For 8 crystals that contain cadmium, density, volume per atom and band gap were calculated with r2SCAN in the unnamed code, and the table gives the results.

| crystal | density (g/cm³) | volume per atom (Å³) | band gap (eV) |
|---|---|---|---|
| NaCdBr3 (cubic perovskite) | 3.82 | 32.6 | 1.51 |
| CdTe (wurtzite) | 5.65 | 35.3 | 1.21 |
| KCdCO3F (P-6m2) | 3.93 | 13.9 | 2.68 |
| CdO2 (P6/mmm) | 7.16 | 11.2 | 0.00 |
| CdS (P6_3/mmc) | 4.96 | 24.2 | 1.48 |
| CdO2 (Pn-3m) | 4.67 | 17.1 | 0.00 |
| ZnCd3Ni (Pm-3m) | 6.52 | 23.5 | 0.00 |
| Cd2O (P4_2/nmc) | 7.52 | 17.7 | 0.00 |

Band gap and density tend to move in opposite directions in this table. An exception is CdTe. Its band gap, 1.21 eV, is larger than that of CdO2 (Pn-3m), 0.00 eV, but its density, 5.65 g/cm³, is higher than the 4.67 g/cm³ of CdO2 (Pn-3m).